This table covers 9 point defects in crystals that contain ruthenium. Their defect formation energy and outward shift of the neighbours were calculated with SevenNet-0 using SevenNet.

```
crystal	crystal structure	defect	defect formation energy (eV)	mean outward shift of neighbours (Å)
Al3Ru2	I4/mmm	Al-on-Ru antisite, cell of 25 atoms	-1.4	0.02
RhRu3	P-6m2	Rh-on-Ru antisite (next to 12 Ru), cell of 36 atoms	-0.4	-0.01
RuRe	R-3m	Re-on-Ru antisite, cell of 32 atoms	-0.1	0.01
NiPd2RuGe2	P-4m2	Ru-on-Ni antisite, cell of 24 atoms	0.5	0.03
ThRu2B2	Fddd	B vacancy, cell of 29 atoms	1.3	-0.24
RuSi	P2_13	Si vacancy, cell of 31 atoms	1.7	-0.01
RhRu	R-3m	Rh vacancy, cell of 31 atoms	1.8	-0.05
Sr2NbRuO6	I4/m	Nb-on-Sr antisite, cell of 30 atoms	3.3	-0.10
IrRu3O8	C2/m	O vacancy (site 3 of 3), cell of 23 atoms	3.5	0.03
```

Sorting the table by outward shift of the neighbours does not bring the defect formation energies into any clear order.

Defect energies are given for neutral defects, with atoms exchanged with the pure elements.